Crystals that contain lead: elastic constant C33, longitudinal speed of sound, transverse speed of sound and elastic constant C44

Calculated values (MACE-MPA-0, MACE 0.3.16) of the elastic constant C33, longitudinal speed of sound, transverse speed of sound and elastic constant C44 are tabulated for 13 crystals that contain lead.

| crystal | C33 (GPa) | longitudinal speed of sound (km/s) | transverse speed of sound (km/s) | C44 (GPa) |
|---|---|---|---|---|
| ScPb2SbO6 (P4/mmm) | 254 | 5.5 | 3.1 | 78 |
| Ba3Zr2PbO9 (P-3m1) | 221 | 5.9 | 3.3 | 76 |
| SrHf2PbO6 (P4/mmm) | 320 | 5.8 | 3.2 | 75 |
| Y2SnPbO6 (R-3) | 154 | 5.1 | 2.7 | 37 |
| PbBiSbO6 (P312) | 76 | 4.2 | 2.3 | 33 |
| MgPbTeSe (R3m) | 63 | 3.3 | 1.8 | 27 |
| Ti2SnPbO6 (P4mm) | 75 | 4.5 | 2.5 | 26 |
| Li2MgPb (P6_3/mmc) | 59 | 3.4 | 2.0 | 13 |
| Ge7Sn2Pb3 (P3m1) | 59 | 3.1 | 1.4 | 11 |
| ThPbBr6 (P-31c) | 26 | 2.1 | 1.2 | 9 |
| PtPbTeS (R3m) | 54 | 2.7 | 1.0 | 9 |
| Mg4PbBi2P2 (P4/mmm) | 53 | 3.4 | 1.6 | 8 |
| SiSn2Pb7 (R3m) | 42 | 2.3 | 1.0 | 6 |

As a rule, the elastic constant C33 rises with the elastic constant C44 in this table. An exception is ThPbBr6: its elastic constant C44 is higher than that of Mg4PbBi2P2 (9 GPa against 8 GPa), yet its elastic constant C33 is lower (26 GPa against 53 GPa). The highest elastic constant C44 in the table is found for ScPb2SbO6 (78 GPa), the lowest for SiSn2Pb7 (6 GPa). A mean elastic constant C44 of 54 GPa is found for the 6 crystals that contain oxygen, against 12 GPa for the rest.